## Work function and density of states near the Fermi level of films with (010) faces, a worked exercise

Consider the following 9 films with (010) faces. Their work function and density of states near the Fermi level were calculated using GPAW 26.7.0 at the PW91 level, and the results are given in the table. All geometries were taken from earlier relaxations with PBE.

```
crystal	crystal structure	film	work function (eV)	DOS within 0.2 eV of the Fermi level (states/eV per atom)
ZnCuS2(010)	Pmc2_1	19.5 Å	5.72	0.706
NiPtSiGe(010)	P2_1/m	7.2 Å	4.75	0.555
TaNbAsP(010)	Imm2	6.8 Å	4.71	0.648
Ta2AsP(010)	Imm2	5.1 Å	4.53	0.776
TiSi2(010)	Fddd	4.1 Å	4.47	0.762
Si3Ge4SnPbC(010)	Cm	5.8 Å	4.46	0.420
GaAlSb2(010)	Cm	11.2 Å	4.34	0.301
TiAl2(010)	Cmmm	12.1 Å	4.26	0.484
BaPb(010)	Cmcm	19.4 Å	2.07	0.395
```

Crystals with a larger work function tend, on the whole, to have a higher density of states near the Fermi level as well. This does not hold for every pair. Although the work function of NiPtSiGe(010) (4.75 eV) is larger than that of TiSi2(010) (4.47 eV), the density of states near the Fermi level of NiPtSiGe(010) is lower: 0.555 states/eV per atom against 0.762 states/eV per atom. Likewise, ZnCuS2(010) has a larger work function than Ta2AsP(010) (5.72 eV and 4.53 eV respectively), while its density of states near the Fermi level is lower (0.706 states/eV per atom and 0.776 states/eV per atom). The largest work function in the table belongs to ZnCuS2(010), at 5.72 eV, and the smallest to BaPb(010), at 2.07 eV. With work functions of 4.47 eV and 4.46 eV, TiSi2(010) and Si3Ge4SnPbC(010) are close in work function. Their densities of states near the Fermi level, however, are 0.762 states/eV per atom and 0.420 states/eV per atom respectively.